**Table of band gap, minimum optical phonon frequency and maximum zone-centre phonon frequency without LO shift for crystals of three elements**

The band gap, minimum optical phonon frequency and maximum zone-centre phonon frequency without LO shift below were calculated for 10 crystals of three elements with PBE+D3(BJ), using ABINIT. Mean atomic mass is fixed by the formula and is not a result of the calculations.

| crystal | structure | band gap (eV) | min. optical phonon at Γ (cm⁻¹) | max. phonon at Γ, no LO shift (cm⁻¹) | mean atomic mass (u) |
|---|---|---|---|---|---|
| In2SbP | P-4m2 | 0.0 | 44 | 278 | 95.59 |
| AlPS4 | P-42c | 2.4 | 69 | 584 | 31.03 |
| Cs2SnI6 | Fm-3m | 0.0 | 12 | 154 | 127.33 |
| LuIO | P4/nmm | 3.3 | 53 | 528 | 105.96 |
| BeBrCl | Pbam | 5.7 | 27 | 653 | 41.46 |
| InAgI4 | P2/m | 0.5 | 31 | 152 | 121.71 |
| AuSbS2 | P4mm | 0.0 | 59 | 322 | 95.71 |
| AlInS3 | Cm | 1.1 | 46 | 423 | 47.60 |
| ZnSn3O4 | I4mm | 1.3 | 79 | 552 | 60.69 |
| Cs2SnBr6 | Fm-3m | 1.2 | 32 | 200 | 95.99 |

Mean atomic mass and maximum zone-centre phonon frequency without LO shift mostly run opposite: a higher mean atomic mass usually comes with a lower maximum zone-centre phonon frequency without LO shift. One exception is LuIO compared with In2SbP: a higher mean atomic mass (105.96 u against 95.59 u), but a higher maximum zone-centre phonon frequency without LO shift (528 cm⁻¹ against 278 cm⁻¹). The highest maximum zone-centre phonon frequency without LO shift belongs to BeBrCl at 653 cm⁻¹, the lowest maximum zone-centre phonon frequency without LO shift to InAgI4 at 152 cm⁻¹. With PBE+D3(BJ), band gaps typically come out smaller than in measurements.